The values in this table are density of states near the Fermi level and mean nearest-neighbour distance for 9 crystals of space group P-6m2 that contain tin, calculated in VASP 6.6.1 at the PBE level.

```
crystal       DOS within 0.2 eV of the Fermi level (states/eV per atom)  mean nearest-neighbour distance (Å)
Pt4Si3Sn3                                                         0.334                                2.619
CuAgSn2                                                           0.383                                2.695
AgAuSn2                                                           0.388                                2.861
Ba2Sn2Te3Se3                                                      0.393                                3.034
InAg2Sn                                                           0.398                                2.991
InCuSn2                                                           0.477                                2.786
Fe3W3Sn2                                                          0.489                                2.628
Ni4SiSn                                                           0.607                                2.404
Sc3Mn3Sn2                                                         0.832                                2.941
```

Of all the entries, Ba2Sn2Te3Se3 comes out with the largest mean nearest-neighbour distance (3.034 Å) and Ni4SiSn with the smallest (2.404 Å). For these crystals, knowing the density of states near the Fermi level does not help much in guessing the mean nearest-neighbour distance.